Band gaps of crystals of space group Cm

The table lists the band gaps of 15 crystals of space group Cm, calculated with HSE06@PBE in GPAW. All structures were first relaxed with r2SCAN+D3(BJ), a method other than the one used here. The calculations do not provide the mean atomic mass. It is obtained from the formula of each crystal.

| crystal | band gap (eV) | mean atomic mass (u) |
|---|---|---|
| GeSnBi4Te8 | 0.275 | 146 |
| Bi3SbTe5S | 0.605 | 142 |
| Sb4Te4SeS | 0.692 | 111 |
| Ga2In2Te2SeS | 0.835 | 92 |
| Mo4Se3S5 | 1.288 | 65 |
| PtSn3Se2S6 | 1.343 | 75 |
| W2MoSe2S4 | 1.441 | 83 |
| Bi3SbS6 | 1.500 | 94 |
| W3SeS5 | 1.505 | 88 |
| InBi2SbS6 | 1.658 | 85 |
| Ga4TeSeS2 | 1.699 | 69 |
| Al6Te2Se3S | 1.794 | 57 |
| Al8Te2Se3S3 | 1.818 | 50 |
| ZnCdBr2Cl2 | 4.261 | 68 |
| Be2Br3Cl | 6.713 | 49 |

Be2Br3Cl shows the largest band gap, 6.713 eV. At the other end, GeSnBi4Te8 has the smallest band gap, 0.275 eV. The band gap mostly decreases as the mean atomic mass increases, so a higher mean atomic mass usually means a smaller band gap. InBi2SbS6 and Mo4Se3S5 run against this tendency. InBi2SbS6 has the higher mean atomic mass of the two (85 u against 65 u), yet its band gap is larger (1.658 eV against 1.288 eV). W3SeS5 and PtSn3Se2S6 likewise run against the tendency. With 88 u, W3SeS5 has a higher mean atomic mass than PtSn3Se2S6, which has 75 u. Nevertheless, the band gap of W3SeS5 is larger: 1.505 eV versus 1.343 eV. For the 12 crystals that contain sulfur, the mean band gap is 1.348 eV. The remaining crystals average 3.750 eV.